Using UPET with PET-MAD-S 1.6, the mean nearest-neighbour distance and density were computed for 11 crystals of three elements. The table below summarises the results. The mean atomic mass did not come from the calculations. It was obtained directly from the formula of each crystal.

```
crystal	mean nearest-neighbour distance (Å)	mean atomic mass (u)	density (g/cm³)
Na2NCl (P-6m2)	2.34	23.9	2.09
Li7VAs4 (C2/c)	2.49	33.3	3.09
ZnSO4 (Pnma)	1.56	26.9	3.91
BaTiO3 (P2_1/m)	1.97	46.6	4.35
CsPbBr3 (Pnma)	3.12	116.0	5.01
SnPbP2 (R3m)	2.56	97.0	5.02
Li2CdGe (Heusler)	2.77	49.7	5.06
NbCu3Se4 (P-43m)	2.45	74.9	5.46
Nb2Pb2O7 (Fd-3m)	2.09	64.7	7.67
In4CuAg (I422)	2.84	105.1	8.32
Hf3W3Sb2 (R32)	2.72	166.3	14.89
```

Crystals with a higher mean atomic mass tended to have a larger mean nearest-neighbour distance as well. Compared with Li7VAs4, Nb2Pb2O7 had a higher mean atomic mass, 64.7 u against 33.3 u, and yet a smaller mean nearest-neighbour distance, 2.09 Å against 2.49 Å, contrary to the tendency. Of the crystals in the table, CsPbBr3 had the largest mean nearest-neighbour distance, at 3.12 Å, and ZnSO4 the smallest, at 1.56 Å.